### Minimum direct gap, volume per atom and effective electron mass for a set of crystals of two elements

For 14 crystals of two elements we tabulate the minimum direct gap, volume per atom and effective electron mass. These are computed results, obtained with HSE06 using VASP 6.6.1. The column of mean atomic masses needs no calculation, since it comes straight from the formula.

```
crystal    structure  minimum direct gap (eV)  mean atomic mass (u)  volume per atom (Å³)  electron mass (mₑ)
SrSe       CsCl type                    2.181                 83.30                  27.5               0.385
ZnS         wurtzite                    3.359                 48.72                  20.0               0.198
GeTe             R3m                    1.011                100.11                  27.4               0.188
CdS      zinc blende                    2.132                 72.23                  25.5               0.168
ZrO2        P4_2/nmc                    5.832                 41.07                  11.2               0.792
SnO2            Pa-3                    2.758                 50.24                  11.0               0.194
GaAs        wurtzite                    1.341                 72.32                  22.9               0.064
GeO2          P3_121                    5.631                 34.88                  14.1               0.418
SiS2           I-42d                    4.425                 30.74                  22.5               0.503
CdP2          Pna2_1                    2.461                 58.12                  23.4               0.490
BeSe       NiAs type                    3.332                 43.99                  14.6               0.373
BaO        rock salt                    3.326                 76.66                  21.1               0.493
TeO2        P4_12_12                    4.212                 53.20                  15.1               0.937
ZnS              R3m                    3.345                 48.72                  20.0               0.197
```

- The effective electron mass and the minimum direct gap tend to rise together: a larger effective electron mass mostly goes with a larger minimum direct gap.
- One case running against this is CdP2, whose effective electron mass (0.490 mₑ) exceeds that of ZnS (wurtzite) (0.198 mₑ) while its minimum direct gap (2.461 eV) is smaller than that of ZnS (wurtzite) (3.359 eV).
- Another counter-example is given by SrSe and ZnS (R3m). Although SrSe has a larger effective electron mass (0.385 mₑ, against 0.197 mₑ for ZnS (R3m)), its minimum direct gap of 2.181 eV is smaller than the 3.345 eV found for ZnS (R3m).
- If we separate out the 5 crystals that contain oxygen, their mean effective electron mass comes to 0.567 mₑ, compared with 0.285 mₑ for the rest.